Lattice parameter a, maximum atomic spin moment and density of crystals of space group Cmmm that contain oxygen

The lattice parameter a, maximum atomic spin moment and density shown here were calculated for 10 crystals of space group Cmmm that contain oxygen with VASP at the r2SCAN level. The mean atomic mass is not a calculated result. It follows from the chemical formula.

```
crystal     a (Å)  mean atomic mass (u)  max. spin moment of an atom (μB)  density (g/cm³)
Hf3VO8      6.664                    60                               1.0             8.41
TaFeO4      6.542                    50                               4.2             7.46
TaVO4       6.574                    49                               1.8             7.37
HfVO4       6.486                    49                               1.0             7.30
La3Al2FeO9  5.409                    45                               4.1             6.61
La3TiAl2O9  5.408                    44                               0.7             6.47
Sr4WMoO8    5.612                    54                               1.9             6.27
Sr4Fe4O11   7.670                    39                               3.8             5.41
BaMn3O4     5.636                    46                               4.1             4.94
TiNbV2O8    6.528                    31                               1.4             4.85
```

The maximum atomic spin moment ranges from 0.7 μB for La3TiAl2O9 to 4.2 μB for TaFeO4. The table shows no clear relation between maximum atomic spin moment and density. The mean maximum atomic spin moment is 4.0 μB among the 3 crystals that contain iron and 1.7 μB among the others.